For 12 point defects in crystals that contain gallium, I calculated the change in volume per atom and distance to the site's neighbours with SevenNet-0 as implemented in SevenNet. The results are collected in the following table.

```
crystal,crystal structure,defect,change in volume (%),mean distance to neighbours (Å)
AlGa5N6,P31m,16.7% C,2.067,1.9870
MgGa2O4,spinel,"Li-doped, cell of 28 atoms",0.070,2.0147
GaAgO2,R-3m,"N-doped, cell of 28 atoms",0.294,2.0168
AlGa2In2P5,R3m,"Ti-doped, cell of 30 atoms",-1.288,2.3779
GaIn6P7,R3m,5.56% Ge,-0.909,2.4272
LiGaAu,half-Heusler,12.5% Cu,-1.112,2.6440
V3Ga,Pm-3n,"Zn-doped, cell of 32 atoms",0.175,2.6962
GaInHgTe4,I-4,"Ge-doped, cell of 35 atoms",-1.089,2.7238
Ga3Pt2,P-3m1,5.56% Cd,1.311,2.7836
Ga3In3SbAs5,P3m1,"Te-doped, cell of 48 atoms",1.233,2.8049
GaP,zinc blende,12.5% Na,-0.833,2.8119
Ti2AlGa,Pmmm,"Hg-doped, cell of 32 atoms",0.784,2.8904
```

The changes in volume per atom show no clear dependence on the distances to the site's neighbours in this table. In this set, the change in volume per atom is largest for AlGa5N6 with 16.7% C and smallest for Ti-doped AlGa2In2P5.